Results for films that contain aluminium: band gap, ionisation energy and electron affinity

In the table below are the band gap, ionisation energy and electron affinity of 13 films that contain aluminium. These values were not taken from elsewhere but calculated by us with r2SCAN+D3(BJ) in VASP. We took the crystal structures as relaxed earlier with PBEsol.

| crystal | crystal structure | film | band gap (eV) | ionisation energy (eV) | electron affinity (eV) |
|---|---|---|---|---|---|
| Al2O3(0001) | – | 9 Å, Al at the surface | 5.69 | 7.0 | 1.35 |
| Al3GaO6(0001) | – | 9 Å, Ga at the surface | 4.61 | 6.7 | 2.07 |
| AlN(10-10) | wurtzite | 13.5 Å | 3.18 | 5.9 | 2.68 |
| AlAs(11-20) | wurtzite | 4.0 Å | 2.33 | 6.0 | 3.64 |
| Al2Ga2InP5(100) | I-4m2 | 3.9 Å | 1.98 | 5.7 | 3.69 |
| Al3GaSb4(11-20) | R3m | 4.4 Å | 1.55 | 5.3 | 3.71 |
| Al2SbP(11-20) | P3m1 | 8.2 Å | 1.49 | 5.3 | 3.84 |
| AlGa2InO6(100) | – | 12 Å, In at the surface | 2.97 | 6.9 | 3.89 |
| Al2BAs3(010) | – | 11 Å, As at the surface | 0.80 | 4.8 | 4.04 |
| Al2InAsP2(100) | Imm2 | 8.0 Å | 1.61 | 5.7 | 4.09 |
| AlGaAsN(11-20) | R3m | 7.1 Å | 0.71 | 5.2 | 4.45 |
| AlP(110) | zinc blende | 15.5 Å | 1.53 | 6.0 | 4.48 |
| Al3As2P(11-20) | P3m1 | 9.9 Å | 1.13 | 5.7 | 4.60 |

The largest band gap in the table belongs to Al2O3(0001) (5.69 eV), and the smallest to AlGaAsN(11-20) (0.71 eV). As the ionisation energy becomes higher, the band gap generally becomes larger as well, though a few crystals may depart from this pattern.

This tendency does not hold everywhere. AlP(110) has a higher ionisation energy than Al2Ga2InP5(100) (6.0 eV against 5.7 eV), yet its band gap of 1.53 eV is smaller than the 1.98 eV of Al2Ga2InP5(100). Taking the mean band gap separately, we obtain 4.42 eV for the 3 crystals that contain oxygen and 1.63 eV for all others.